The maximum atomic spin moment and gap between filled and empty levels shown below were not measured but calculated, with PBEsol in Quantum ESPRESSO, for 15 chlorine-doped crystals that contain oxygen.

| crystal | crystal structure | defect | max. spin moment of an atom (μB) | gap between filled and empty levels (eV) |
|---|---|---|---|---|
| LiBO2 | P2_1/c | Cl-doped, cell of 32 atoms | 0.1 | 1.060 |
| Ba3Sr3P4O16 | C2/m | Cl-doped, cell of 26 atoms | 0.1 | 0.935 |
| Na2PHO4 | P2_1 | Cl-doped, cell of 32 atoms | 0.2 | 0.584 |
| HfTiO4 | Pmn2_1 | Cl-doped, cell of 24 atoms | 0.2 | 0.473 |
| SbAsO4 | – | Cl-doped, sheet, cell of 24 atoms | 0.1 | 0.464 |
| TiSiO4 | P2 | Cl-doped, cell of 36 atoms | 0.3 | 0.456 |
| Si2N2O | Cmc2_1 | Cl-doped, cell of 30 atoms | 0.1 | 0.247 |
| NiS2O8 | R3 | Cl-doped, cell of 33 atoms | 0.7 | 0.190 |
| ZrO2 | P4_2/nmc | Cl-doped, cell of 24 atoms | 0.2 | 0.082 |
| LiO | P-62m | Cl-doped, cell of 36 atoms | 0.1 | 0.000 |
| BiSbO4 | Cmmm | Cl-doped, cell of 24 atoms | 0.1 | 0.000 |
| Ta2O5 | Pbam | Cl-doped, cell of 28 atoms | 0.1 | 0.000 |
| TiO2 | P6_222 | Cl-doped, cell of 27 atoms | 0.2 | 0.000 |
| Y3ScO6 | P3m1 | Cl-doped, cell of 30 atoms | 0.1 | 0.000 |
| Mn2CrO4 | C2/c | Cl-doped, cell of 28 atoms | 3.6 | 0.000 |

It is worth checking whether the gap between filled and empty levels and the maximum atomic spin moment are related, but in this table there is no clear connection between them.